### Crystals that contain sulfur: elastic constant C44, density and mean nearest-neighbour distance

This table covers 9 crystals that contain sulfur. It shows elastic constant C44, density and mean nearest-neighbour distance. These were computed with GFN1-xTB, using tblite 0.8.0.

```
crystal            C44 (GPa)  density (g/cm³)  mean nearest-neighbour distance (Å)
AgW3S3 (P6_3/m)           16             10.6                                2.578
NbMo3Se4S4 (P3m1)          5              6.3                                2.497
W2Se3S (P-3m1)            16              9.6                                2.486
WSeS (P-6m2)              15              9.1                                2.467
NbW3Se2S6 (P3m1)           5              8.0                                2.440
NbWMo2S8 (P-6m2)           4              5.8                                2.438
W2SeS3 (P3m1)             14              8.6                                2.435
TaW2MoS8 (P3m1)            6              7.3                                2.432
TaW3S8 (P-6m2)             7              8.1                                2.424
```

3 crystals here contain niobium. Their mean elastic constant C44 is 5 GPa. For the others, it is 12 GPa. Crystals with a higher density mostly have a higher elastic constant C44 as well. Compare NbW3Se2S6 with TaW2MoS8. NbW3Se2S6 has the higher density: 8.0 g/cm³ against 7.3 g/cm³. Its elastic constant C44 is lower, though: 5 GPa against 6 GPa.